Using Quantum ESPRESSO with revPBE, we computed the band gaps of 6 crystals of space group R-3m. The table summarizes the results. Before these calculations, the crystal structures were relaxed with r2SCAN. Unlike the other columns, the mean atomic mass follows directly from the formula.

<table>
<tr><th>crystal</th><th>band gap (eV)</th><th>mean atomic mass (u)</th></tr>
<tr><td>InCu</td><td>0.00</td><td>89</td></tr>
<tr><td>K2CdSe2O6</td><td>3.95</td><td>40</td></tr>
<tr><td>KYS2</td><td>2.43</td><td>48</td></tr>
<tr><td>Tl2CdSe2O6</td><td>3.17</td><td>70</td></tr>
<tr><td>CuSn</td><td>0.00</td><td>91</td></tr>
<tr><td>Ba2N</td><td>0.00</td><td>96</td></tr>
</table>

On the whole, entries whose mean atomic mass is higher show a smaller band gap. Tl2CdSe2O6 runs against this trend: its mean atomic mass is higher than that of KYS2 (70 u against 48 u), yet its band gap, at 3.17 eV, is larger than the 2.43 eV of KYS2.

The band gaps here come from revPBE, which usually gives values smaller than measured ones.